Listed here are 11 sheets that contain tellurium together with their energy above the bulk and density of states near the Fermi level. The values were computed with rev-vdW-DF2 in VASP.

| crystal | form | energy above the bulk (J/m²) | DOS within 0.2 eV of the Fermi level (states/eV per atom) |
|---|---|---|---|
| Fe2TeSe | 4 layers | 0.47 | 0.744 |
| CoTe2 | 4 layers | 0.71 | 0.551 |
| HfTaTe2S2 | 2 layers | 0.42 | 0.521 |
| Ti2PTe2 | 3 layers | 0.40 | 0.474 |
| SnTeS | 5 layers | 0.36 | 0.383 |
| TiPtTe2Se2 | single layer | 0.40 | 0.349 |
| TaCrTe4 | 2 layers | 0.40 | 0.327 |
| HfTiTe2Se2 | single layer | 0.36 | 0.325 |
| TaPtTe5 | single layer | 0.36 | 0.306 |
| NbRhTe2Se2 | 2 layers | 0.38 | 0.181 |
| CdSnTeSe | 3 layers | 0.33 | 0.145 |

The data show that a higher density of states near the Fermi level is usually found alongside a higher energy above the bulk. One departure from this concerns TaCrTe4 and SnTeS. Although the energy above the bulk of TaCrTe4 is higher, at 0.40 J/m² against 0.36 J/m², its density of states near the Fermi level is lower, at 0.327 states/eV per atom against 0.383 states/eV per atom. NbRhTe2Se2 and HfTiTe2Se2 form a further pair that does not follow the tendency. For NbRhTe2Se2 the energy above the bulk is 0.38 J/m² and for HfTiTe2Se2 it is 0.36 J/m², so the energy above the bulk of NbRhTe2Se2 is higher. The density of states near the Fermi level of NbRhTe2Se2, 0.181 states/eV per atom, is still lower than that of HfTiTe2Se2, 0.325 states/eV per atom. The energy above the bulk ranges from 0.33 J/m² for CdSnTeSe to 0.71 J/m² for CoTe2.